The table below lists the band gap, formation energy, density and mean nearest-neighbour distance of 9 crystals of space group I-4. All values were calculated with LDA using CP2K.

\begin{tabular}{lrrrr}
\hline
crystal & band gap (eV) & formation energy (eV/atom) & density (g/cm³) & mean nearest-neighbour distance (Å) \\
\hline
BPO4 & 7.73 & -2.5740 & 2.9 & 1.4703 \\
Si9Sn & 0.54 & 0.0382 & 3.0 & 2.3539 \\
BNO4 & 6.58 & -1.1344 & 3.2 & 1.3849 \\
BAsO4 & 4.92 & -1.8509 & 3.8 & 1.5023 \\
BSbO4 & 2.75 & -1.7164 & 4.3 & 1.5374 \\
Si2GeSnN4 & 0.00 & -0.5042 & 5.1 & 1.9116 \\
LaTiSnO6 & 0.00 & -2.6090 & 5.7 & 1.9883 \\
YInAg2Te4 & 1.04 & -0.4381 & 5.7 & 2.7694 \\
MgGePb2N4 & 0.00 & -0.0729 & 8.0 & 2.0007 \\
\hline
\end{tabular}

Consider BNO4 6.58 eV, BPO4 7.73 eV, BAsO4 4.92 eV, BSbO4 2.75 eV. One element is replaced by the next one down the same group, yet the band gap shows no steady trend along the way. Crystals with a higher density tend to have a smaller band gap.

An exception is BAsO4. Its density (3.8 g/cm³) is higher than that of Si9Sn (3.0 g/cm³), while its band gap (4.92 eV) is larger than that of Si9Sn (0.54 eV). If we take the 4 crystals that contain boron, their mean band gap is 5.50 eV. For the remaining crystals it is 0.32 eV.